**Table of Poisson's ratio, elastic constant C33 and transverse speed of sound for crystals of three elements**

The Poisson's ratio, elastic constant C33 and transverse speed of sound of 9 crystals of three elements are tabulated below. I obtained them from calculations with PET-OMAD-S, carried out in UPET 0.3.1.

| crystal | Poisson's ratio | C33 (GPa) | transverse speed of sound (km/s) |
|---|---|---|---|
| WSiC2 (R3m) | 0.3387 | 455 | 3.12 |
| Ag3AsS4 (I-42m) | 0.4006 | 72 | 1.62 |
| K2PtBr4 (P4/mmm) | 0.2572 | 19 | 1.26 |
| Al4As3P (I-42m) | 0.2759 | 104 | 3.32 |
| CdSiN2 (P3m1) | 0.3114 | 393 | 3.39 |
| InMo3Te3 (P6_3/m) | 0.2407 | 177 | 1.76 |
| CaBe2As2 (P-3m1) | 0.2295 | 142 | 3.44 |
| Sc2GaC2 (I4/mmm) | 0.2048 | 344 | 4.61 |
| Ca2MgS3 (P-3m1) | 0.2371 | 114 | 3.89 |

In general, a higher transverse speed of sound goes with a lower Poisson's ratio in this set, with some exceptions. One exception is WSiC2: its transverse speed of sound is higher than that of K2PtBr4 (3.12 km/s against 1.26 km/s), yet its Poisson's ratio is higher (0.3387 against 0.2572). The same happens with CdSiN2 and InMo3Te3. Although CdSiN2 has the higher transverse speed of sound (3.39 km/s versus 1.76 km/s), its Poisson's ratio is higher: 0.3114 against 0.2407 for InMo3Te3.